Listed below are 10 crystals that contain gold with their volume per atom and density. All values were calculated with PBE, using VASP 6.6.1.

| crystal | volume per atom (Å³) | density (g/cm³) |
|---|---|---|
| Li7AuO4 (R-3m) | 12.9 | 3.332 |
| YAg2AuCl6 (Fm-3m) | 29.2 | 4.058 |
| K2AuSb (Cmcm) | 35.2 | 4.686 |
| ScAuGe (P4/nmm) | 22.2 | 7.854 |
| Ti3AuC (Pm-3m) | 14.6 | 8.009 |
| YCu4Au (F-43m) | 15.2 | 9.825 |
| TiAu (WC type) | 17.4 | 11.656 |
| MnAu4 (I4/m) | 17.3 | 16.195 |
| ZnAu4 (R-3m) | 17.4 | 16.325 |
| Au5Pt3 (P4mm) | 17.0 | 19.167 |

The density and the volume per atom appear unrelated across this table. Mean atomic mass in u, divided by volume per atom in Å³, then multiplied by 1.6605, gives the density in g/cm³. Of the crystals listed, Au5Pt3 has the highest density (19.167 g/cm³). The lowest belongs to Li7AuO4 (3.332 g/cm³).